The table below lists the defect formation energy, maximum shift of a host atom and density of states near the Fermi level of 8 point defects in crystals that contain copper. All values were calculated with r2SCAN+rVV10 using the unnamed code.

| crystal | crystal structure | defect | defect formation energy (eV) | max. shift of a host atom (Å) | DOS within 0.4 eV of the Fermi level (states/eV per atom) |
|---|---|---|---|---|---|
| ThCu2 | P6/mmm | Ar interstitial, cell of 37 atoms | 5.70 | 1.5 | 0.648 |
| SrCu4As2 | R-3m | Sr vacancy, cell of 27 atoms | 3.18 | 0.1 | 0.223 |
| Ti2Al2NiCu2Ir | P-4m2 | Al-on-Ir antisite, cell of 32 atoms | 1.86 | 0.1 | 0.457 |
| AlCu | P4/mmm | H interstitial, cell of 33 atoms | 1.18 | 0.3 | 0.278 |
| SrCaCu2P2 | P-3m1 | Cu vacancy, cell of 23 atoms | 0.63 | 0.1 | 0.163 |
| TiAl2NiCu4 | Pmmm | Ni-on-Ti antisite, cell of 32 atoms | 0.20 | 0.2 | 0.505 |
| CoCuSi4 | R-3m | Co interstitial, cell of 25 atoms | -0.34 | 2.4 | 0.223 |
| Al5NiCu | R3m | Ni-on-Cu antisite, cell of 28 atoms | -0.55 | 0.0 | 0.374 |

The maximum shift of a host atom ranges from 0.0 Å for the Ni-on-Cu antisite in Al5NiCu to 2.4 Å for the Co interstitial in CoCuSi4. When the entries are compared, no systematic connection is found between the maximum shift of a host atom and the defect formation energy. The 4 crystals that contain aluminium have a mean maximum shift of a host atom of 0.1 Å, while the mean for the remaining crystals is 1.0 Å.

The defect energies refer to neutral defects, with atoms exchanged with the pure elements.